The values in the table are the density of states near the Fermi level and defect formation energy of 10 point defects in crystals that contain selenium, each calculated with PBE+D3(BJ) in VASP.

```
crystal	crystal structure	defect	DOS within 0.4 eV of the Fermi level (states/eV per atom)	defect formation energy (eV)
TaPt3Se7S	P3m1	Pt vacancy (site 3 of 3), cell of 35 atoms	0.5	3.0
NbWSe2S2	P3m1	Se-on-S antisite (next to 3 Nb), cell of 24 atoms	0.4	0.5
ZrHfTe2Se2	Pm	Zr vacancy, cell of 23 atoms	0.4	4.9
ZrTeSe	P3m1	Zr vacancy, cell of 26 atoms	0.4	5.1
VMoSe2S2	P3m1	Se vacancy (next to 3 Mo), cell of 23 atoms	0.4	2.8
Pt5Se8S2	P-3m1	Pt interstitial, cell of 46 atoms	0.3	1.7
TaW2SnSe3S5	P3m1	Se vacancy (next to 3 Ta), cell of 47 atoms	0.3	2.5
Zr2SeS3	P3m1	Se-on-S antisite (site 2 of 3), cell of 24 atoms	0.2	0.4
PtSnSe3S	P3m1	Sn-on-Pt antisite, cell of 24 atoms	0.2	0.0
ZrSe3	P2_1/m	Se vacancy (site 2 of 3), cell of 31 atoms	0.1	-0.7
```

At one end of the range was the Zr vacancy in ZrTeSe, with a defect formation energy of 5.1 eV. At the other was the Se vacancy in ZrSe3, with −0.7 eV. Where the density of states near the Fermi level was higher, the defect formation energy was usually higher too. The tendency did not hold for the Pt vacancy in TaPt3Se7S and the Zr vacancy in ZrTeSe. Although the Pt vacancy in TaPt3Se7S had the higher density of states near the Fermi level, 0.5 states/eV per atom against 0.4 states/eV per atom, its defect formation energy was lower (3.0 eV against 5.1 eV).